The table below lists the maximum atomic spin moment and density of states near the Fermi level of 7 point defects in crystals that contain vanadium, all calculated with LDA in VASP.

```
crystal	crystal structure	defect	max. spin moment of an atom (μB)	DOS within 0.4 eV of the Fermi level (states/eV per atom)
VMnO4	Cmmm	Sn-doped, cell of 24 atoms	2.21	0.43
TiVO4	Cmmm	B interstitial, cell of 25 atoms	1.37	0.47
Ti2NbVO8	Cmm2	O vacancy (site 2 of 4), cell of 23 atoms	1.44	0.49
Nb2VWO8	P2/m	F-doped, cell of 24 atoms	0.63	0.52
VO2	P4_2/mnm	Cr-doped, cell of 24 atoms	1.79	0.65
VTeSe	–	25% Ta, sheet	0.69	0.73
VPt3	I4/mmm	16.7% Au	0.45	0.91
```

At one end of the range lies Sn-doped VMnO4, with a maximum atomic spin moment of 2.21 μB. At the other lies VPt3 with 16.7% Au, with 0.45 μB. A tendency can be seen for the density of states near the Fermi level to be lower in crystals whose maximum atomic spin moment is larger. Against this trend, Cr-doped VO2 has a larger maximum atomic spin moment than the B interstitial in TiVO4 (1.79 μB and 1.37 μB), but a density of states near the Fermi level that is higher, 0.65 states/eV per atom as opposed to 0.47 states/eV per atom.